Listed here are 9 crystals of space group R-3m that contain carbon with their Fermi velocity, mean nearest-neighbour distance and lattice parameter c. The values were calculated with optB88-vdW, using CP2K.

```
crystal  mean Fermi velocity (×10⁵ m/s)  mean nearest-neighbour distance (Å)  c (Å)
VMoC2                             4.944                                2.118  14.85
WMoC2                             5.992                                2.181  15.14
TiMoC2                            5.108                                2.165  15.17
TiTaC2                            6.709                                2.197  15.21
TaNbC2                            7.208                                2.230  15.52
ZrMoC2                            4.862                                2.240  15.70
HfTaC2                            7.498                                2.255  15.75
ZrTaC2                            7.273                                2.266  15.91
Hf2SiC                            5.772                                2.415  19.80
```

A larger mean nearest-neighbour distance generally goes with a larger lattice parameter c in this table, with some exceptions. One exception is WMoC2: its mean nearest-neighbour distance of 2.181 Å is larger than the 2.165 Å of TiMoC2, but its lattice parameter c, 15.14 Å, is smaller than that of TiMoC2, 15.17 Å.